Computed values of maximum atomic spin moment and maximum gap near the Fermi level for tin vacancies in crystals that contain oxygen

Every value in the table below is a calculated one: VASP was used with r2SCAN to obtain the maximum atomic spin moment and maximum gap near the Fermi level of 13 tin vacancies in crystals that contain oxygen.

\begin{tabular}{lrrrr}
\hline
crystal & crystal structure & defect & max. spin moment of an atom (μB) & max. gap near the Fermi level (eV) \\
\hline
HfSn3O8 & C222 & Sn vacancy (site 2 of 2), cell of 35 atoms & 0.738 & 1.924 \\
Cd2SnO4 & Pbam & Sn vacancy, cell of 27 atoms & 0.711 & 0.360 \\
GeSn3O8 & Pmmm & Sn vacancy (site 1 of 3), cell of 23 atoms & 0.573 & 1.085 \\
SnO2 & Pbcn & Sn vacancy, cell of 47 atoms & 0.714 & 0.939 \\
SnSiO4 & Pc & Sn vacancy, cell of 23 atoms & 0.499 & 1.941 \\
Hf2SiSnO8 & I-4m2 & Sn vacancy, cell of 47 atoms & 0.673 & 2.314 \\
CdSnO3 & R32 & Sn vacancy, cell of 29 atoms & 0.487 & 0.685 \\
Cd2GeSnO6 & R3 & Sn vacancy, cell of 39 atoms & 0.546 & 1.420 \\
HfSiSn2O8 & Immm & Sn vacancy, cell of 23 atoms & 0.501 & 1.461 \\
SiGeSn2O8 & P2 & Sn vacancy (site 1 of 2), cell of 47 atoms & 0.676 & 2.013 \\
Os3Sn15O14 & Cm & Sn vacancy (site 5 of 11), cell of 31 atoms & 0.462 & 0.551 \\
Zn2Sn3O8 & P6\_3mc & Sn vacancy, cell of 25 atoms & 0.669 & 0.638 \\
Sn2SO3 & R-3m & Sn vacancy (6-fold site), cell of 23 atoms & 0.634 & 2.008 \\
\hline
\end{tabular}

Of all the crystals in the table, the Sn vacancy in HfSn3O8 has the largest maximum atomic spin moment, at 0.738 μB, and the Sn vacancy in Os3Sn15O14 the smallest maximum atomic spin moment, at 0.462 μB. If you compare the maximum gap near the Fermi level with the maximum atomic spin moment crystal by crystal, no clear trend appears. Compare the Sn vacancy in SiGeSn2O8 and the Sn vacancy in Zn2Sn3O8. Their maximum atomic spin moment is very similar, 0.676 μB against 0.669 μB, while the maximum gap near the Fermi level is 2.013 eV for the Sn vacancy in SiGeSn2O8 and 0.638 eV for the Sn vacancy in Zn2Sn3O8.